### Maximum atomic spin moments of crystals of four elements

The table below collects the maximum atomic spin moments for 20 crystals of four elements, computed with LDA in GPAW. These calculations start from structures relaxed earlier with another method, namely PBE. Unlike the other columns, the mean atomic mass follows from the formula alone.

| crystal | max. spin moment of an atom (μB) | mean atomic mass (u) |
|---|---|---|
| TiNbVN3 (Imm2) | 0.00 | 39 |
| Cr4GaCuS8 (F-43m) | 2.65 | 43 |
| CrAlCdS4 (Imma) | 2.69 | 46 |
| CoNiPCl (P3m1) | 1.77 | 46 |
| TiAlNiCu (P4mm) | 0.00 | 49 |
| Cs2TiAgF6 (Fm-3m) | 0.74 | 54 |
| Ti4Ga2Fe5Co (Amm2) | 1.52 | 56 |
| TiCoNiCu (P4mm) | 0.00 | 57 |
| ScMn5Sn2C2 (I4/mmm) | 2.60 | 58 |
| MgMn6Ga3As3 (P-6m2) | 1.95 | 61 |
| Cs2CrAgCl6 (P-3m1) | 2.71 | 64 |
| Ti3CoRuMo (P4mm) | 0.00 | 67 |
| Cs4VBiCl12 (P-3m1) | 0.37 | 68 |
| CrCo2ReP2 (Pmn2_1) | 1.61 | 70 |
| CoNiCuPd (Pmm2) | 1.78 | 72 |
| Co4Ni2Cu5Pt (Pmm2) | 1.72 | 72 |
| Ti3Pb3S2O2 (C2) | 0.00 | 86 |
| TaCo5IrMo (Amm2) | 0.00 | 95 |
| TaNbMnMo3 (R3m) | 0.78 | 103 |
| ZrMnOsW (I-4m2) | 0.70 | 130 |

On average, the 4 crystals that contain chromium come to a maximum atomic spin moment of 2.42 μB, while the remaining crystals average 0.87 μB. Sorting these crystals by maximum atomic spin moment tells us nothing clear about their mean atomic mass.